The volume per atom and density reported here for 8 crystals that contain cobalt are calculated values. They were obtained with VASP, using PBEsol. Mean atomic masses were obtained from the chemical formulas rather than from the calculations.

```
crystal    structure  volume per atom (Å³)  density (g/cm³)  mean atomic mass (u)
CoW3           Fm-3m                 14.45            17.54                152.61
CoPd3     Cu3Au type                 13.71            11.45                 94.55
CoPd            R-3m                 12.75            10.77                 82.68
CoSn3          Fm-3m                 20.87             8.26                103.77
CoO        CsCl type                  8.49             7.33                 37.47
CoO          WC type                  8.93             6.97                 37.47
CoC      zinc blende                  9.17             6.42                 35.47
CoSi          P6/mmm                 12.19             5.92                 43.51
```

With 17.54 g/cm³, CoW3 has the highest density of all crystals in the table, whereas the density of CoSi is lowest, at 5.92 g/cm³. Where the mean atomic mass is higher, the density is mostly higher too. Counter to this tendency, the density of CoSi (5.92 g/cm³) is lower than that of CoO (CsCl type) (7.33 g/cm³), even though the mean atomic mass of CoSi is higher (43.51 u vs 37.47 u). More room is taken up per atom in CoSi than in CoO (CsCl type), at 12.19 Å³ and 8.49 Å³ respectively. For this reason CoSi is the less dense of the two, although its atoms are heavier.